The table below lists the lattice parameter a, maximum zone-centre phonon frequency without LO shift and minimum optical phonon frequency of 13 crystals of space group R3m that contain tellurium, all calculated with LDA in SIESTA.

| crystal | a (Å) | max. phonon at Γ, no LO shift (cm⁻¹) | min. optical phonon at Γ (cm⁻¹) |
|---|---|---|---|
| In4TeSe2S | 4.05 | 255 | 22 |
| CdHgTeSe | 4.44 | 189 | 23 |
| ZnHgTeSe | 4.28 | 218 | 29 |
| GaInTe2 | 4.17 | 253 | 38 |
| Zn2TeSe | 4.14 | 231 | 43 |
| GeBiSbTe4 | 4.29 | 173 | 44 |
| BiSbTe2Se | 4.24 | 172 | 47 |
| BiAsTe2Se | 4.15 | 193 | 50 |
| Ga2TeSe | 3.90 | 301 | 50 |
| Sb2TeSe2 | 4.11 | 194 | 55 |
| BiAsTeSe2 | 4.06 | 200 | 58 |
| Sc2Te2Se | 3.97 | 262 | 61 |
| WTeS | 3.32 | 398 | 152 |

Crystals with a higher maximum zone-centre phonon frequency without LO shift tend to have a smaller lattice parameter a, though this is not a strict rule. Compare ZnHgTeSe with BiAsTe2Se. Although ZnHgTeSe has a higher maximum zone-centre phonon frequency without LO shift (218 cm⁻¹ versus 193 cm⁻¹), its lattice parameter a is larger (4.28 Å versus 4.15 Å).

We see the same kind of deviation for GaInTe2 relative to Sb2TeSe2. Its maximum zone-centre phonon frequency without LO shift is higher (253 cm⁻¹, compared with 194 cm⁻¹ for Sb2TeSe2), and still its lattice parameter a is larger, at 4.17 Å as opposed to 4.11 Å. The highest maximum zone-centre phonon frequency without LO shift belongs to WTeS (398 cm⁻¹), the lowest maximum zone-centre phonon frequency without LO shift to BiSbTe2Se (172 cm⁻¹). Of the crystals in the table, 4 contain bismuth. Their mean maximum zone-centre phonon frequency without LO shift is 184 cm⁻¹, while the others have a mean of 256 cm⁻¹.